**Calculated band gaps of crystals of three elements**

I calculated the band gaps of 7 crystals of three elements with PBEsol in the unnamed code and list the results in the table below. The mean atomic mass is taken from the formula of each crystal and does not come from the computations.

| crystal | structure | mean atomic mass (u) | band gap (eV) |
|---|---|---|---|
| KMnF3 | cubic perovskite | 30.2 | 1.1 |
| SrSO4 | F-43m | 30.6 | 3.9 |
| ScCoC | P4_2/mmc | 38.6 | 0.0 |
| LaPO4 | P6_222 | 39.0 | 5.0 |
| Mo5SiB2 | I4/mcm | 66.2 | 0.0 |
| TlMnCl3 | Pm-3m | 73.1 | 0.7 |
| Cs2PdCl4 | P4/mmm | 73.4 | 1.8 |

Sorting the crystals by band gap reveals no clear pattern in the mean atomic mass.